For this table we took 9 crystals that contain indium and ran PET-MAD-S 1.6 calculations in UPET to get their density and mean nearest-neighbour distance. We did not compute the mean atomic mass. We just read it off the chemical formula. Whether each of these crystals can be made was not something these calculations could answer, and some of them exist only on paper.

\begin{tabular}{lrrrr}
\hline
crystal & structure & density (g/cm³) & mean atomic mass (u) & mean nearest-neighbour distance (Å) \\
\hline
Al2GaInSb4 & P1 & 4.9 & 90.7 & 2.685 \\
Ga2InBi2P & I-4m2 & 6.6 & 117.2 & 2.630 \\
MgIn2SnAs4 & I-4 & 5.0 & 84.0 & 2.617 \\
Na2In2GeS6 & Cc & 3.2 & 49.1 & 2.406 \\
In4Cu4Se5S3 & Imm2 & 5.4 & 75.3 & 2.390 \\
TiNbInC & P-6m2 & 7.3 & 66.9 & 2.361 \\
YGa2InN4 & I-4m2 & 7.1 & 49.9 & 2.070 \\
Ga5In3N8 & P3m1 & 6.5 & 50.3 & 1.986 \\
Zn2Al3InO8 & R-3m & 5.3 & 32.5 & 1.944 \\
\hline
\end{tabular}

On the whole, mean atomic mass and mean nearest-neighbour distance moved together here. Where the mean atomic mass was higher, the mean nearest-neighbour distance was mostly larger. TiNbInC and Na2In2GeS6 were among the cases that broke the trend. With 66.9 u, TiNbInC had a mean atomic mass that was higher than the 49.1 u of Na2In2GeS6, and still its mean nearest-neighbour distance of 2.361 Å was smaller than the 2.406 Å of Na2In2GeS6.